Computed change in volume per atom and distance to the site's neighbours of gallium-doped crystals that contain silicon

Here we gather the calculated change in volume per atom and distance to the site's neighbours of 15 gallium-doped crystals that contain silicon. Every value was obtained with SevenNet-0 using SevenNet.

```
crystal,crystal structure,defect,change in volume (%),mean distance to neighbours (Å)
Si10GeSn5,P2,"Ga-doped, cell of 32 atoms",-1.269,2.47
WMoSi2Ge2,Cmmm,"Ga-doped, cell of 36 atoms",-0.013,2.69
Si5Ge4Sn3,P3m1,"Ga-doped, cell of 36 atoms",0.094,2.48
Si5Ge3,P3m1,"Ga-doped, cell of 32 atoms",0.128,2.43
Si14GeC,P3m1,"Ga-doped, cell of 64 atoms",0.397,2.40
ZrCuSi2,P4/nmm,"Ga-doped, cell of 32 atoms",0.527,2.55
RuSi,P2_12_12_1,"Ga-doped, +1.5% biaxial strain in the (001) plane, cell of 32 atoms",0.590,2.73
Si5GeC4,Cm,"Ga-doped, cell of 30 atoms",0.843,2.00
LaRu2Si2,I4/mmm,"Ga-doped, cell of 25 atoms",1.048,2.50
SiGe5N8,Pm,"Ga-doped, cell of 28 atoms",1.053,1.91
SiC,Imm2,"Ga-doped, cell of 30 atoms",1.113,2.06
HfSiC2,R3m,"Ga-doped, cell of 28 atoms",1.178,2.11
WSiC2,P3m1,"Ga-doped, cell of 32 atoms",1.407,2.00
Na2CdSiO4,C222_1,"Ga-doped, cell of 32 atoms",1.958,1.87
SiGeO4,I-4,"Ga-doped, cell of 30 atoms",3.274,1.84
```

Of all the crystals in the table, Ga-doped RuSi has the largest distance to the site's neighbours, at 2.73 Å, whereas Ga-doped SiGeO4 has the smallest distance to the site's neighbours, at 1.84 Å. Crystals with a larger distance to the site's neighbours tend to have a smaller change in volume per atom, although this is a tendency rather than a strict rule. A counterexample is provided by Ga-doped RuSi, whose distance to the site's neighbours of 2.73 Å is larger than the 2.47 Å of Ga-doped Si10GeSn5, while its change in volume per atom (0.590 %) is nevertheless larger than the -1.269 % of Ga-doped Si10GeSn5. Ga-doped Si10GeSn5 and Ga-doped LaRu2Si2 have nearly the same distance to the site's neighbours, 2.47 Å and 2.50 Å, yet their change in volume per atom differs clearly, at -1.269 % and 1.048 % respectively.